What we had here were 7 crystals of two elements, and for each of them we calculated the maximum atomic spin moment and formation energy with PBEsol, using GPAW.

<table>
<tr><th>crystal</th><th>max. spin moment of an atom (μB)</th><th>formation energy (eV/atom)</th></tr>
<tr><td>NbCo2 (P6_3/mmc)</td><td>0.595</td><td>-0.20</td></tr>
<tr><td>LaNi5 (P6/mmm)</td><td>0.347</td><td>-0.26</td></tr>
<tr><td>Co3Cu (P-3m1)</td><td>1.624</td><td>0.04</td></tr>
<tr><td>MnCo2 (I4/mcm)</td><td>1.225</td><td>0.30</td></tr>
<tr><td>Ni4Rh (Immm)</td><td>0.726</td><td>0.04</td></tr>
<tr><td>Co4Ag (C2)</td><td>1.707</td><td>0.26</td></tr>
<tr><td>FeAu3 (C2/m)</td><td>2.923</td><td>0.14</td></tr>
</table>

The largest maximum atomic spin moment in the table belonged to FeAu3 (2.923 μB), and the smallest maximum atomic spin moment belonged to LaNi5 (0.347 μB). When we lined up maximum atomic spin moment against formation energy, the crystals with a larger maximum atomic spin moment mostly had a higher formation energy too, though not in every case. One exception was FeAu3 against MnCo2. FeAu3 had the larger maximum atomic spin moment (2.923 μB against 1.225 μB), yet its formation energy was lower, 0.14 eV/atom against 0.30 eV/atom.